Mean nearest-neighbour distance and formation energy of crystals that contain tantalum

We calculate the mean nearest-neighbour distance and formation energy of 18 crystals that contain tantalum. We use PBE+D3(BJ) and run the calculations in GPAW. The table below shows the results. The column of mean atomic mass needs no calculation. The formula determines it.

| crystal | structure | mean nearest-neighbour distance (Å) | formation energy (eV/atom) | mean atomic mass (u) |
|---|---|---|---|---|
| TaAsCl8 | P2 | 2.3165 | −1.201 | 53.9 |
| TaPF | P3m1 | 2.3233 | −0.975 | 77.0 |
| TaPtSeS3 | Pm | 2.4291 | −0.675 | 91.9 |
| Ta2Re2SeS7 | P3m1 | 2.4355 | −0.763 | 86.5 |
| Ta2W2Se3S5 | Cm | 2.4538 | −0.921 | 93.9 |
| TaReSe2S2 | P3m1 | 2.4678 | −0.642 | 98.2 |
| TiTaSe2S2 | C2/m | 2.4769 | −1.141 | 75.1 |
| Zr3TaS8 | P2/m | 2.5094 | −1.541 | 59.3 |
| TaPbPCl | P3m1 | 2.5394 | −0.607 | 113.6 |
| TaNbSe3S | P3m1 | 2.5497 | −0.924 | 90.5 |
| Ti3TaSe8 | P-3m1 | 2.5539 | −1.044 | 79.7 |
| Hf3TaSe5S3 | Pm | 2.5606 | −1.318 | 100.6 |
| TaPBr | P-3m1 | 2.5722 | −0.545 | 97.3 |
| TaWTe2S2 | P-6m2 | 2.5987 | −0.631 | 114.0 |
| Ta4TeSe7 | P3m1 | 2.6110 | −0.749 | 117.0 |
| TaSnSe4 | P-6m2 | 2.6730 | −0.426 | 102.6 |
| Ta2Te3S | P3m1 | 2.6821 | −0.511 | 129.5 |
| Zr3TaTe8 | P2/m | 2.8436 | −0.746 | 123.0 |

As a rule, a larger mean nearest-neighbour distance comes with a higher mean atomic mass. The rule is a tendency, not a law. An exception is Zr3TaS8 against TaPtSeS3. Its mean nearest-neighbour distance is larger (2.5094 Å against 2.4291 Å), yet its mean atomic mass is lower (59.3 u against 91.9 u). The mean nearest-neighbour distance of Zr3TaTe8 is 2.8436 Å. This is the largest value here. The smallest value belongs to TaAsCl8, at 2.3165 Å. Keep in mind that calculations of this kind cannot tell us whether every crystal here can be made. Some are only known on paper.